The formation energy and maximum atomic spin moment of crystals that contain iron

Below are calculated values for 12 crystals that contain iron. The table gives the formation energy and maximum atomic spin moment, computed with r2SCAN in VASP. The formula alone gives the mean atomic mass. No calculation was needed for it.

\begin{tabular}{lrrrr}
\hline
crystal & structure & mean atomic mass (u) & formation energy (eV/atom) & max. spin moment of an atom (μB) \\
\hline
Sr2HfFeO6 & Fm-3m & 50.56 & -2.9450 & 1.736 \\
BaFe2SnO6 & P4/mmm & 46.37 & -1.7113 & 3.411 \\
FeRuBi2O6 & Cm & 67.09 & -1.2247 & 4.049 \\
MnFe2PdPt2 & P4/mmm & 110.53 & -0.3602 & 4.000 \\
CrFeNiPt & Pmm2 & 90.40 & -0.1695 & 3.144 \\
Fe3Co2Ni & P-3m1 & 57.35 & -0.1255 & 3.054 \\
FeCoNi & I4mm & 57.82 & -0.0439 & 2.898 \\
FeGe & NiAs type & 64.24 & 0.0889 & 2.041 \\
Fe2Ni & cubic Laves & 56.79 & 0.2255 & 2.728 \\
FeSnPb & Ima2 & 127.25 & 0.2289 & 2.894 \\
Tl3Fe & P4\_2/mnm & 167.25 & 0.2842 & 2.889 \\
MnFeBi & P-62m & 106.59 & 0.4561 & 3.916 \\
\hline
\end{tabular}

The mean atomic mass does not follow the maximum atomic spin moment in any clear way here. Of all crystals in the table, FeRuBi2O6 has the largest maximum atomic spin moment and Sr2HfFeO6 the smallest.